I ran PBEsol calculations in the unnamed plane-wave code for 8 crystals of space group P3m1 that contain selenium and collected their formation energy, lattice parameter a, minimum optical phonon frequency and c-axis lattice thermal conductivity at 300 K in the table below.

| crystal | formation energy (eV/atom) | a (Å) | min. optical phonon at Γ (cm⁻¹) | c-axis lattice thermal conductivity at 300 K (W/(m K)) |
|---|---|---|---|---|
| Cd6Te3Se2S | -0.457 | 4.415 | 18.6 | 2.59 |
| MgCd2Se3 | -0.781 | 4.272 | 21.9 | 3.65 |
| Zn6SeS5 | -0.794 | 3.814 | 38.5 | 14.72 |
| MgZn5Se2S4 | -0.859 | 3.882 | 31.3 | 7.82 |
| MgZn3SeS3 | -0.921 | 3.884 | 49.9 | 9.20 |
| Cd3HgTe2Se2 | -0.395 | 4.452 | 19.8 | 1.37 |
| ZnCd3Te2Se2 | -0.464 | 4.363 | 26.6 | 4.33 |
| ZnCd3Se4 | -0.573 | 4.211 | 28.3 | 4.48 |

Cd3HgTe2Se2 has the largest lattice parameter a in the table, 4.452 Å, and Zn6SeS5 has the smallest lattice parameter a, 3.814 Å. Sorting by lattice parameter a roughly reverses the order by c-axis lattice thermal conductivity at 300 K, since larger lattice parameters a tend to come with lower c-axis lattice thermal conductivities at 300 K.

MgZn3SeS3 and MgZn5Se2S4 go against this. MgZn3SeS3 has the larger lattice parameter a of the two, 3.884 Å compared with 3.882 Å, but its c-axis lattice thermal conductivity at 300 K, 9.20 W/(m K), is higher than the 7.82 W/(m K) of MgZn5Se2S4. Mean lattice parameter a: 4.343 Å for the 5 crystals that contain cadmium, 3.860 Å for the others.